## Calculated shear modulus, longitudinal speed of sound and lattice parameter a for crystals of space group P-4m2 that contain selenium

This table collects calculated values for 12 crystals of space group P-4m2 that contain selenium. The properties shown are shear modulus, longitudinal speed of sound and lattice parameter a, and every value comes from r2SCAN calculations in VASP.

| crystal | shear modulus (GPa) | longitudinal speed of sound (km/s) | a (Å) |
|---|---|---|---|
| MgHgSe2 | 16 | 3.5 | 4.32 |
| Mg2SeS | 20 | 5.5 | 4.10 |
| TlCuSe2 | 19 | 3.4 | 4.19 |
| Al3CuAs2Se2 | 38 | 5.4 | 3.97 |
| GaAgSe2 | 18 | 3.8 | 3.95 |
| Hg4Te3Se | 13 | 2.8 | 4.60 |
| Mg2TeSe | 16 | 4.2 | 4.39 |
| Cd2SeS | 16 | 3.9 | 4.25 |
| CsKMgSe2 | 9 | 3.3 | 4.85 |
| InCuSe2 | 23 | 4.0 | 4.13 |
| HgCdSe2 | 14 | 3.2 | 4.37 |
| CsKCdSe2 | 8 | 3.0 | 4.96 |

The crystal with the highest shear modulus is Al3CuAs2Se2 (38 GPa), and the one with the lowest shear modulus is CsKCdSe2 (8 GPa). In this table, a higher shear modulus mostly comes with a smaller lattice parameter a. We should read this as a tendency, since not every pair of crystals follows it. InCuSe2 does not follow this pattern. Its shear modulus of 23 GPa is higher than the 18 GPa of GaAgSe2, yet its lattice parameter a, 4.13 Å, is larger than that of GaAgSe2 (3.95 Å). Taking the mean shear modulus over the 3 crystals that contain copper gives 27 GPa. For the remaining crystals, the mean is 14 GPa.